For a first look at crystals of four elements, the table shows the formation energy and net spin moment per atom of 8 of them, as calculated with vdW-DF in SIESTA.

```
crystal            formation energy (eV/atom)  net moment per atom (μB)
Fe2BiSbO6 (Cm)                          -1.41                     0.988
NbCrCN (R3m)                            -0.65                     0.489
Li2VMn3O8 (C2/m)                        -2.29                     0.416
Li2TaMn3O8 (C2/m)                       -2.39                     0.284
Li2Mn3SbO8 (C2/m)                       -1.95                     0.283
Li2NbMn3O8 (C2/m)                       -2.33                     0.282
Sr2TiRuO6 (I4/m)                        -2.79                     0.200
Sr2NbRuO6 (I4/m)                        -2.73                     0.100
```

There is a tendency here: a larger net spin moment per atom usually goes along with a higher formation energy. Here is one case that does not fit: the net spin moment per atom is 0.988 μB for Fe2BiSbO6 and 0.489 μB for NbCrCN, while the formation energy is -1.41 eV/atom for Fe2BiSbO6 and -0.65 eV/atom for NbCrCN, so Fe2BiSbO6 has the lower formation energy of the two.